Computed change in volume per atom and distance to the site's neighbours of point defects in crystals that contain titanium

For 12 point defects in crystals that contain titanium, the change in volume per atom and distance to the site's neighbours were calculated with GFN1-xTB in tblite and collected in the table below.

| crystal | crystal structure | defect | change in volume (%) | mean distance to neighbours (Å) |
|---|---|---|---|---|
| Ti8C5 | R-3m | 20% P | 9.195 | 2.327 |
| Ti4C3 | C2/m | 25% Pb, +3% biaxial strain in the (10-10) plane | 7.897 | 2.345 |
| TiO | P-62m | 11.1% Pb | 5.635 | 2.515 |
| Ti6CN5 | P2/m | 10% P | 5.487 | 2.327 |
| TiO2 | rutile | 12.5% In, +1.2% biaxial strain in the (001) plane | 2.531 | 2.152 |
| Ti5CN4 | R-3m | 25% O | 2.099 | 2.173 |
| Ti3CN2 | P-3m1 | 8.33% Hf | 1.152 | 2.208 |
| TiS2 | Fd-3m | 12.5% Se | 0.987 | 2.516 |
| Ti2C | Fd-3m | 12.5% B | 0.825 | 2.177 |
| Ti2N | P4_2/mnm | O-doped, cell of 24 atoms | 0.404 | 2.107 |
| TiC | rock salt | N-doped, cell of 54 atoms | −0.241 | 2.140 |
| Ti3WC4 | R-3m | 8.33% V | −0.945 | 2.135 |

Of all entries, Ti8C5 with 20% P had the largest change in volume per atom, at 9.195 %, and Ti3WC4 with 8.33% V the smallest, at −0.945 %. In most pairs of crystals, the one with the larger distance to the site's neighbours also had the larger change in volume per atom. TiS2 with 12.5% Se and Ti8C5 with 20% P did not fit this. The distance to the site's neighbours of TiS2 with 12.5% Se was larger (2.516 Å against 2.327 Å), but its change in volume per atom, 0.987 %, was smaller than the 9.195 % of Ti8C5 with 20% P. Ti3CN2 with 8.33% Hf compared with TiO2 with 12.5% In is an exception too. Although the distance to the site's neighbours of Ti3CN2 with 8.33% Hf is larger (2.208 Å against 2.152 Å), its change in volume per atom is smaller: 1.152 % against 2.531 %. A close match in distance to the site's neighbours (2.515 Å for TiO with 11.1% Pb, 2.516 Å for TiS2 with 12.5% Se) did not carry over to the change in volume per atom, which was 5.635 % and 0.987 % respectively.